Arsenic-doped crystals that contain sulfur: calculated distance to the site's neighbours and change in volume per atom

The table below lists the distance to the site's neighbours and change in volume per atom of 16 arsenic-doped crystals that contain sulfur, all calculated with PET-OMat-S+D3(BJ) in UPET 0.3.1.

| crystal | crystal structure | defect | mean distance to neighbours (Å) | change in volume (%) |
|---|---|---|---|---|
| NbSeSBr2 | C2/m | As-doped, cell of 30 atoms | 2.3240 | 0.4 |
| Zn2SeS | P-4m2 | As-doped, cell of 32 atoms | 2.3711 | 1.1 |
| Al2SeS | P-6m2 | As-doped, cell of 72 atoms | 2.4158 | 0.3 |
| Ga4Se3S | Pm | As-doped, cell of 32 atoms | 2.4193 | -0.3 |
| WMoTe2S2 | P3m1 | As-doped, cell of 24 atoms | 2.5383 | 0.4 |
| MgCd2Se2S | Imm2 | As-doped, −1.2% biaxial strain in the (001) plane, cell of 30 atoms | 2.5424 | 0.9 |
| Mo4TeSe4S3 | Cm | As-doped, cell of 24 atoms | 2.5566 | -0.6 |
| W2Mo2Se3S5 | P3m1 | As-doped, cell of 36 atoms | 2.5578 | -0.3 |
| WMoS4 | Cm | As-doped, cell of 36 atoms | 2.5618 | -0.1 |
| W2Mo3Se7S3 | Cm | As-doped, cell of 30 atoms | 2.5632 | 0.2 |
| W4Se5S3 | Cm | As-doped, cell of 24 atoms | 2.5675 | -0.4 |
| Hf5Se2S8 | P-3m1 | As-doped, cell of 45 atoms | 2.6854 | -0.3 |
| HfSnS4 | P-3m1 | As-doped, cell of 24 atoms | 2.6914 | -0.4 |
| Sn4SeS7 | P3m1 | As-doped, cell of 36 atoms | 2.7039 | -0.5 |
| SnSeS | P3m1 | As-doped, cell of 36 atoms | 2.7075 | -0.8 |
| Sn3Se5S | P3m1 | As-doped, cell of 36 atoms | 2.7351 | -2.4 |

The change in volume per atom and the distance to the site's neighbours broadly run against each other: where the change in volume per atom is larger, the distance to the site's neighbours is usually smaller. A counterexample is provided by As-doped Hf5Se2S8 and As-doped Mo4TeSe4S3. With a change in volume per atom of -0.3 %, As-doped Hf5Se2S8 lies above As-doped Mo4TeSe4S3 at -0.6 %, but its distance to the site's neighbours, at 2.6854 Å, is larger than the 2.5566 Å found for As-doped Mo4TeSe4S3.